Poisson's ratio, Debye temperature, volume per atom and shear modulus of crystals of two elements

Below are calculated values of the Poisson's ratio, Debye temperature, volume per atom and shear modulus for 13 crystals of two elements. The method throughout was PET-OMAD-S, run in UPET.

| crystal | Poisson's ratio | elastic Debye temperature (K) | volume per atom (Å³) | shear modulus (GPa) |
|---|---|---|---|---|
| NiH (rock salt) | 0.3095 | 656.08 | 6.18 | 104.9 |
| CaSi2 (R-3m) | 0.2119 | 502.21 | 21.87 | 44.4 |
| Ti5S4 (I4/m) | 0.2491 | 494.27 | 15.93 | 60.3 |
| CoGe (P2_13) | 0.2946 | 436.68 | 11.89 | 82.6 |
| WO3 (Cmcm) | 0.3176 | 435.86 | 13.95 | 68.4 |
| ZrS2 (Pca2_1) | 0.3098 | 372.68 | 19.46 | 40.0 |
| NbW2 (I4/mmm) | 0.3329 | 317.40 | 16.28 | 90.8 |
| TaGa3 (I4/mmm) | 0.3116 | 311.86 | 15.40 | 57.1 |
| Cu2Pt (cubic Laves) | 0.3584 | 303.27 | 12.41 | 63.1 |
| HfCu (CsCl type) | 0.3843 | 212.72 | 16.35 | 31.7 |
| HfCu (R-3m) | 0.3730 | 206.55 | 17.06 | 29.5 |
| SiSb2 (Pa-3) | 0.3568 | 204.13 | 24.26 | 19.3 |
| InSb7 (Im-3m) | 0.3934 | 156.64 | 25.91 | 14.7 |

Volume per atom and shear modulus broadly run against each other here: a larger volume per atom usually comes with a lower shear modulus. It does not hold for NbW2 against Cu2Pt: volume per atom 16.28 Å³ against 12.41 Å³, but shear modulus 90.8 GPa against 63.1 GPa, so the shear modulus of NbW2 is higher. With a volume per atom of 16.28 Å³, NbW2 is very near HfCu (CsCl type) at 16.35 Å³. The shear modulus is another matter: 90.8 GPa against 31.7 GPa.